## Crystals of space group Fd-3m: band gaps

Below are calculated values of band gaps for 15 crystals of space group Fd-3m. The calculations used LDA in GPAW. Before these calculations, each structure had been relaxed with r2SCAN. The column of mean atomic mass comes from the formula, not from the calculations.

```
crystal,mean atomic mass (u),band gap (eV)
PbSe2,121.7,0.000
GeO2,34.9,2.789
Sc2Hf2O7,50.8,2.252
SnO2,50.2,1.883
SiSe2,62.0,0.000
TiS2,37.3,0.000
MgZnO2,30.4,2.725
GeSnTe2,111.6,0.234
SiS2,30.7,0.000
La2Sn2O7,57.0,2.798
Co3S4,43.6,0.000
PbS2,90.4,0.265
Lu2Si2O7,47.1,4.954
Sc2Ti2O7,27.1,2.294
Cu3S4,45.6,0.000
```

The 7 crystals that contain oxygen have a mean band gap of 2.814 eV. The others have a mean of 0.062 eV. No clear link between band gap and mean atomic mass appears here.